We compute the effective hole mass and band gap of 14 crystals that contain chlorine with LDA, using SIESTA, and collect the results in the table. Before these calculations, we relax the crystal structures with PBEsol. The mean atomic mass does not come from the calculations but follows from the formula.

```
crystal,mean atomic mass (u),hole mass (mₑ),band gap (eV)
Cs6Cl4O (R-3c),87,5.046,2.1
Na3Ca2Cl7 (I4/mmm),33,2.574,3.4
K3ZnCl5 (I4/mcm),40,2.442,4.1
Na3ZnCl5 (I4/mcm),35,2.181,3.5
Rb3Ca2Cl7 (I4/mmm),49,2.041,4.7
K3Ca2Cl7 (I4/mmm),37,2.012,4.5
K3Na2Cl5 (Immm),34,1.764,4.8
NaAgCl2 (P3m1),50,1.313,1.9
NaAgCl2 (P-3m1),50,1.299,1.6
Rb2TeI3Cl3 (R3m),87,0.951,1.7
K2TeI3Cl3 (R3m),77,0.918,1.7
Cs2Pb2Br3Cl3 (Pmmm),103,0.149,1.4
Cs2Sn2BrCl5 (Cmmm),76,0.057,0.5
Cs2Ge2BrCl5 (Cmmm),67,0.056,0.5
```

- A larger effective hole mass tends to go with a larger band gap in this set.
- An exception is Cs6Cl4O, whose effective hole mass of 5.046 mₑ is larger than that of K3Na2Cl5 (1.764 mₑ), while its band gap, 2.1 eV, is smaller than that of K3Na2Cl5, 4.8 eV.
- The table places Cs6Cl4O at the top in effective hole mass, with 5.046 mₑ, and Cs2Ge2BrCl5 at the bottom, with 0.056 mₑ.
- Splitting the table, we find a mean effective hole mass of 0.087 mₑ for the 3 crystals that contain bromine and of 2.049 mₑ for all others.